For 9 crystals of three elements, we calculated the bulk modulus, shear modulus, band gap and Poisson's ratio. The calculations used PBEsol and were carried out in VASP.

```
crystal         structure  bulk modulus (GPa)  shear modulus (GPa)  band gap (eV)  Poisson's ratio
Cd2TeS              I-42d                  50                   16           0.67            0.360
Mn2NiPt            P4/mmm                 154                   73           0.00            0.296
ZrSiC2             P4/mmm                 205                  134           0.00            0.232
Lu2MgAl           Heusler                  62                   39           0.00            0.239
MgZnSe2             P-6m2                  57                   18           0.00            0.360
HfNbGe2            P4/mmm                 140                   55           0.00            0.327
Cs2GeF6             Fm-3m                  18                    7           6.29            0.333
LiCdF3   cubic perovskite                  64                   17           2.42            0.381
AlCu2Ag             P-3m1                 130                   44           0.00            0.346
```

Of all the crystals here, LiCdF3 has the highest Poisson's ratio, at 0.381. ZrSiC2 has the lowest, at 0.232. Crystals with a higher Poisson's ratio tend to have a lower shear modulus. The tendency does not hold for MgZnSe2 and Cs2GeF6. Of the two, MgZnSe2 has the higher Poisson's ratio, at 0.360 compared with 0.333. But its shear modulus of 18 GPa is higher than the 7 GPa of Cs2GeF6. A similar case involves HfNbGe2 and Lu2MgAl. Here HfNbGe2 has the higher Poisson's ratio of the two, 0.327 compared with 0.239. But its shear modulus, 55 GPa, is higher than the 39 GPa found for Lu2MgAl.